# Elastic constant C13, maximum zone-centre phonon frequency without LO shift, Poisson's ratio and bulk modulus for a set of crystals that contain titanium

I calculated the elastic constant C13, maximum zone-centre phonon frequency without LO shift, Poisson's ratio and bulk modulus of 9 crystals that contain titanium with PET-MAD-S 1.6, using UPET 0.3.1, and collected the results in the table below.

| crystal | structure | C13 (GPa) | max. phonon at Γ, no LO shift (cm⁻¹) | Poisson's ratio | bulk modulus (GPa) |
|---|---|---|---|---|---|
| TiRe3Te4S4 | R3m | 32 | 407.0 | 0.315 | 61.2 |
| Ti4Al3 | P6_3/m | 54 | 341.7 | 0.244 | 98.4 |
| TiAlWC | P-3m1 | 106 | 630.8 | 0.208 | 156.2 |
| Ti3W2MoSi3 | I4mm | 112 | 385.1 | 0.311 | 159.6 |
| TiInRu2 | P4/mmm | 101 | 301.4 | 0.290 | 172.2 |
| TiNbPtRu | P4mm | 165 | 276.9 | 0.363 | 187.9 |
| TiRu2Mo | P4/mmm | 164 | 286.4 | 0.334 | 193.2 |
| TiMo3CN3 | P3m1 | 156 | 611.1 | 0.246 | 257.1 |
| Ti2VCN2 | P3m1 | 177 | 637.5 | 0.253 | 260.2 |

Of all the crystals here, Ti2VCN2 has the highest maximum zone-centre phonon frequency without LO shift (637.5 cm⁻¹) and TiNbPtRu the lowest maximum zone-centre phonon frequency without LO shift (276.9 cm⁻¹). On the whole, a higher maximum zone-centre phonon frequency without LO shift goes with a lower Poisson's ratio in this table. Compare TiRe3Te4S4 with Ti4Al3. With 407.0 cm⁻¹ against 341.7 cm⁻¹, TiRe3Te4S4 has a higher maximum zone-centre phonon frequency without LO shift, yet its Poisson's ratio of 0.315 is higher than the 0.244 of Ti4Al3. For the 3 crystals that contain carbon, the maximum zone-centre phonon frequency without LO shift averages 626.5 cm⁻¹, against 333.1 cm⁻¹ for the remaining ones.